Using ABINIT, we computed the band gaps of 12 crystals that contain oxygen at the PBE+D3(BJ) level. The results are listed in the table. Structural relaxation had been carried out separately with PBEsol before the properties were computed. The mean atomic mass is determined by the composition and is therefore not an outcome of the calculations.

```
crystal	structure	mean atomic mass (u)	band gap (eV)
Li5BiO	F-43m	37.10	0.17
MgZnCd2O4	Cm	47.31	0.46
K2SnPbO3	C2	64.59	1.25
GaInO3	R3c	46.51	1.83
Li2Sn2O5	Ccc2	36.81	1.97
Li8PbO6	R-3	23.91	2.58
LuAl2InO6	R3	43.97	3.06
LaIO	P4/nmm	93.94	3.27
CaSnB2O6	R-3	27.64	4.01
LaClO	P4/nmm	63.45	4.04
LuAlO3	R3c	49.99	5.40
Al2O3	R-3c	20.39	6.18
```

The mean atomic mass does not follow the band gap in any clear way across the table. The band gap ranges from 0.17 eV for Li5BiO to 6.18 eV for Al2O3. For the 3 crystals that contain aluminium, we obtain a mean band gap of 4.88 eV, while the rest average 2.18 eV. A comparison of CaSnB2O6 and LaClO reveals a clear difference in mean atomic mass (27.64 u and 63.45 u) despite nearly equal values of the band gap (4.01 eV and 4.04 eV). As is usual for PBE+D3(BJ), the calculated band gaps are expected to be smaller than measured ones. Calculations of this kind do not show whether all of these crystals can be made, and some of them exist only on paper.